The table below lists the maximum shift of a host atom, gap between filled and empty levels and outward shift of the neighbours of 16 sulfur vacancies, calculated at the PBE+D3(BJ) level with VASP 6.6.1.

| crystal | crystal structure | defect | max. shift of a host atom (Å) | gap between filled and empty levels (eV) | mean outward shift of neighbours (Å) |
|---|---|---|---|---|---|
| In4Te2SeS | P3m1 | S vacancy, cell of 31 atoms | 0.314 | 0.28 | −0.305 |
| WMoS4 | R3m | S vacancy (site 2 of 4), cell of 23 atoms | 0.042 | 0.11 | −0.031 |
| WMoTeS3 | P3m1 | S vacancy (site 6 of 6), cell of 47 atoms | 0.054 | 0.00 | −0.017 |
| Mo2SeS3 | Pmm2 | S vacancy (site 2 of 3), cell of 23 atoms | 0.051 | 0.30 | −0.026 |
| WSeS | Pm | S vacancy (site 4 of 4), cell of 23 atoms | 0.079 | 0.52 | −0.050 |
| WMo3Se2S6 | P-6m2 | S vacancy (site 2 of 3), cell of 35 atoms | 0.074 | 0.18 | 0.000 |
| NbGaSe2S2 | Pm | S vacancy (2-fold site), cell of 23 atoms | 0.690 | 0.06 | 0.568 |
| WTeS | P-6m2 | S vacancy, cell of 23 atoms | 0.041 | 0.00 | −0.019 |
| In4TeSe2S | R3m | S vacancy, cell of 31 atoms | 0.277 | 0.37 | −0.275 |
| W2TeS3 | P3m1 | S vacancy (site 2 of 3), cell of 23 atoms | 0.088 | 0.46 | −0.072 |
| Mo2TeSe2S | P2_1/m | S vacancy, cell of 23 atoms | 0.098 | 0.20 | −0.042 |
| Sb2S3 | R-3m | S vacancy (6-fold site), cell of 34 atoms | 0.316 | 0.00 | −0.240 |
| ZrHf3Se3S5 | Pm | S vacancy (site 4 of 5), cell of 35 atoms | 0.373 | 0.00 | 0.348 |
| MoTeS | P3m1 | S vacancy (site 1 of 4), cell of 35 atoms | 0.128 | 0.00 | 0.044 |
| W2Mo2Se3S5 | P3m1 | S vacancy (site 5 of 5), cell of 35 atoms | 0.033 | 0.49 | −0.029 |
| MoS2 | P6_3/mmc | S vacancy, +2% biaxial strain in the (0001) plane, cell of 23 atoms | 0.045 | 0.05 | −0.021 |

Of all entries, the S vacancy in NbGaSe2S2 shows the largest maximum shift of a host atom, 0.690 Å, and the S vacancy in W2Mo2Se3S5 the smallest, 0.033 Å. In this set of crystals, knowing the maximum shift of a host atom gives little indication of the gap between filled and empty levels. The 8 crystals that contain molybdenum have a mean maximum shift of a host atom of 0.066 Å, while the remaining ones average 0.272 Å.